Debye temperature and estimated Vickers hardness of crystals that contain nitrogen

Below are the Debye temperature and estimated Vickers hardness for 10 crystals that contain nitrogen. All values were calculated with MACE-MPA-0 using MACE.

```
crystal           elastic Debye temperature (K)  estimated Vickers hardness (GPa)
Ga6As3P2N (P3m1)                         300.32                               4.4
AlGa3InAs4N (Cm)                         294.71                               4.7
Sn3N4 (P6_3/m)                           329.48                               5.5
Al5P4N (R3m)                             508.71                               6.0
AlIn2N3 (Cmc2_1)                         454.54                               9.7
Ge2SnN4 (I-42d)                          475.91                               9.9
Al2InN3 (P3m1)                           615.64                              13.1
Al3GaInN5 (R3m)                          640.20                              13.8
B2PN (P3m1)                              872.88                              13.8
AlGaB2N4 (P-42m)                         916.60                              20.7
```

- On the whole, the estimated Vickers hardness is higher where the Debye temperature is higher.
- Against this tendency, Ga6As3P2N has a higher Debye temperature than AlGa3InAs4N (300.32 K against 294.71 K) and still a lower estimated Vickers hardness (4.4 GPa against 4.7 GPa).
- Of all the crystals listed, AlGaB2N4 has the highest Debye temperature (916.60 K) and AlGa3InAs4N the lowest (294.71 K).